Calculations with PBEsol in VASP supply the Grüneisen parameter, linear thermal expansion coefficient at 300 K and longitudinal speed of sound of 16 crystals of the CsCl type, and the table collects the results.

| crystal | Grüneisen parameter at 300 K | linear thermal expansion at 300 K (×10⁻⁶/K) | longitudinal speed of sound (km/s) |
|---|---|---|---|
| RbBr | 2.2 | 52.00 | 2.73 |
| CsI | 2.2 | 50.65 | 2.23 |
| CsBr | 2.2 | 49.94 | 2.48 |
| CsCl | 2.3 | 49.26 | 2.84 |
| BaLi | 0.6 | 20.82 | 2.61 |
| BeAu | 2.7 | 16.31 | 4.19 |
| YMg | 1.2 | 14.09 | 4.54 |
| YAu | 2.1 | 13.59 | 3.63 |
| BeCu | 1.7 | 13.20 | 6.35 |
| LaHg | 1.5 | 12.62 | 2.85 |
| MgRh | 1.8 | 11.88 | 5.45 |
| FeSi | 2.0 | 9.01 | 7.90 |
| HfBe | 1.2 | 7.46 | 4.64 |
| ScIr | 1.7 | 7.36 | 4.62 |
| TaV | 1.6 | 7.29 | 4.63 |
| CrMo | 1.7 | 5.74 | 6.88 |

FeSi stands out with a longitudinal speed of sound of 7.90 km/s, the highest in the table, while the longitudinal speed of sound of CsI, at 2.23 km/s, is the lowest. As a tendency, the crystals whose longitudinal speed of sound is higher show a smaller linear thermal expansion coefficient at 300 K, even if a few do not fit.

A counterexample is provided by BeCu, whose longitudinal speed of sound of 6.35 km/s is higher than the 4.62 km/s of ScIr, while its linear thermal expansion coefficient at 300 K (13.20 ×10⁻⁶/K) is nevertheless larger than the 7.36 ×10⁻⁶/K of ScIr. Going down a group for one element while keeping the rest fixed, as in CsCl 2.84 km/s, CsBr 2.48 km/s, CsI 2.23 km/s, the longitudinal speed of sound decreases steadily.